We begin with a table of 8 crystals that contain zirconium, giving the density of states near the Fermi level, volume per atom and formation energy of each as calculated with PBEsol in the program VASP.

| crystal | DOS within 0.2 eV of the Fermi level (states/eV per atom) | volume per atom (Å³) | formation energy (eV/atom) |
|---|---|---|---|
| ZrV3N4 (Pm-3m) | 0.83 | 9.46 | -1.2528 |
| ZrTiMoN3 (I4mm) | 0.50 | 10.42 | -1.3801 |
| ZrC (rock salt) | 0.15 | 12.74 | -0.9343 |
| Zr2PC (P-3m1) | 0.58 | 15.30 | -1.0170 |
| Zr5AlSiC3 (R3m) | 0.33 | 15.71 | -0.8290 |
| Zr2TiTaSi4 (Pm) | 0.43 | 15.99 | -0.8433 |
| Zr3Cu (Cu3Au type) | 1.21 | 19.21 | 0.0234 |
| Zr2Ge2SnC (I-4m2) | 0.43 | 23.25 | 0.0289 |

Looking down the formation energy column, the values run from -1.3801 eV/atom for ZrTiMoN3 up to 0.0289 eV/atom for Zr2Ge2SnC. Crystals with a higher formation energy tend, on the whole, to have a larger volume per atom as well. This does not hold for every pair. Although the formation energy of ZrV3N4 (-1.2528 eV/atom) is higher than that of ZrTiMoN3 (-1.3801 eV/atom), the volume per atom of ZrV3N4 is smaller: 9.46 Å³ against 10.42 Å³.